## Crystals that contain aluminium, with effective hole mass, longitudinal speed of sound and shear modulus

Here are 13 crystals that contain aluminium. The effective hole mass, longitudinal speed of sound and shear modulus in each row come from PBE calculations run in CP2K 2026.2.

```
crystal	structure	hole mass (mₑ)	longitudinal speed of sound (km/s)	shear modulus (GPa)
AlN	zinc blende	0.656	10.5	121
AlInAs2	P-4m2	0.082	4.7	32
Al6SbAs3P2	P31m	0.310	6.0	40
CsAlSO	Imma	0.861	5.1	28
GaAlN2	P3m1	0.634	8.5	113
AlB2SbP2	P3m1	0.285	7.3	76
Al4AsP3	Amm2	0.305	7.3	46
AlGaInN3	Imm2	0.341	7.0	84
Al3SbAs2	I-4m2	0.201	5.3	36
Al2AsP	R3m	0.277	6.7	44
Al2GaInSb4	I-42m	0.064	4.1	27
Al2GaSb2As	Imm2	0.103	4.7	32
LaAlO3	R-3c	1.669	7.2	115
```

Crystals with a higher shear modulus mostly have a higher longitudinal speed of sound too. Al4AsP3 and AlGaInN3 are one counterexample. The shear modulus of AlGaInN3 (84 GPa) is higher than that of Al4AsP3 (46 GPa), but the longitudinal speed of sound of AlGaInN3 (7.0 km/s) is lower than that of Al4AsP3 (7.3 km/s). The shear modulus ranges from 27 GPa for Al2GaInSb4 up to 121 GPa for AlN.